Electron affinity, minimum direct gap and surface energy of films with (100) faces

Using the unnamed code, the electron affinity, minimum direct gap and surface energy were calculated at the r2SCAN level for 10 films with (100) faces, and the values are summarised in the following table.

| crystal | crystal structure | film | electron affinity (eV) | minimum direct gap (eV) | surface energy (J/m²) |
|---|---|---|---|---|---|
| ZrO2(100) | P4_2/nmc | 10.9 Å | 2.1 | 4.0 | 1.257 |
| AlGaO3(100) | C2/m | 6.0 Å | 3.5 | 4.1 | 0.588 |
| LaTaSi2O8(100) | I-4m2 | 6.9 Å | 3.9 | 3.7 | 0.583 |
| ZrTiO4(100) | Pmma | 9.7 Å | 4.1 | 3.1 | 0.939 |
| TiWO5(100) | Pmn2_1 | 3.8 Å | 4.1 | 3.1 | 0.548 |
| LaTaSiGeO8(100) | I-4m2 | 3.5 Å | 4.6 | 2.4 | 0.975 |
| Ga6Sb2AsP3(100) | C2 | 6.1 Å | 4.7 | 0.7 | 0.667 |
| BiVO4(100) | I4_1/amd | 11.0 Å | 4.9 | 2.8 | 0.376 |
| Rb2SiI5Br(100) | I4mm | 7.9 Å | 4.9 | 1.1 | 0.088 |
| CoP2(100) | P2_1/c | 10.1 Å | 5.2 | 0.2 | 1.323 |

At 1.323 J/m², the surface energy of CoP2(100) is the highest in the set. The lowest value, 0.088 J/m², belongs to Rb2SiI5Br(100). We find no evident correlation between the surface energy and the electron affinity across these crystals.